For 16 crystals of three elements, density and elastic constant C44 were calculated with EAM in LAMMPS and are tabulated below.

\begin{tabular}{lrr}
\hline
crystal & density (g/cm³) & C44 (GPa) \\
\hline
Al4NiCu2 (R3m) & 4.75 & 30 \\
AlCuAg (I4mm) & 7.00 & 37 \\
AlCoAg2 (R-3m) & 8.10 & 39 \\
CoNiCu2 (P4mm) & 8.88 & 93 \\
CoNi2Cu (I-4m2) & 8.91 & 112 \\
Co2NiCu3 (P4/mmm) & 8.92 & 99 \\
Co2Ni3Cu3 (P-4m2) & 8.92 & 108 \\
Fe3Co2Pd (P-3m1) & 9.08 & 54 \\
TiCu2Au (F-43m) & 10.28 & 56 \\
AlCu2Pt (P-3m1) & 10.97 & 19 \\
Cu2AgPt (P4/mmm) & 13.07 & 64 \\
AlCuPt2 (P3m1) & 13.98 & 37 \\
CuAgAu2 (Heusler) & 14.81 & 49 \\
Fe2Ni3Pt3 (P-4m2) & 14.89 & 86 \\
Ti2TaW5 (I4/mmm) & 15.08 & 129 \\
TiPt4Mo (F-43m) & 15.90 & 60 \\
\hline
\end{tabular}

Values of density run from 4.75 g/cm³ (Al4NiCu2) up to 15.90 g/cm³ (TiPt4Mo). Sorting by the density gives no clear trend in the elastic constant C44. The 5 crystals that contain platinum have a mean density of 13.76 g/cm³, the others one of 9.52 g/cm³.